The table holds calculated formation energy and band gap of 11 crystals of space group R-3m that contain chlorine. Method: PBEsol. Program: VASP.

```
crystal	formation energy (eV/atom)	band gap (eV)
Cs2SnBr3Cl3	-1.50	1.70
Rb4MoPbCl12	-1.42	0.00
Li5BrCl4	-1.83	5.11
CsInCl4	-1.30	1.30
Cs2LiInCl6	-1.73	3.35
Au2ClO3	0.05	0.00
Ba2CuClO2	-2.19	2.29
In2PCl	-0.32	0.00
Ba10Br4N5Cl	-1.32	0.96
CsMnCl3	-1.51	1.03
Cs2CdPbBr3Cl3	-1.46	1.97
```

Au2ClO3 has the highest formation energy in the table, 0.05 eV/atom. The lowest formation energy belongs to Ba2CuClO2, with -2.19 eV/atom. A larger band gap mostly goes with a lower formation energy. Compare CsInCl4 and Rb4MoPbCl12. For CsInCl4, the band gap is 1.30 eV, for Rb4MoPbCl12 it is 0.00 eV. So the band gap of CsInCl4 is larger. But the formation energy of CsInCl4, -1.30 eV/atom, is higher than that of Rb4MoPbCl12, -1.42 eV/atom.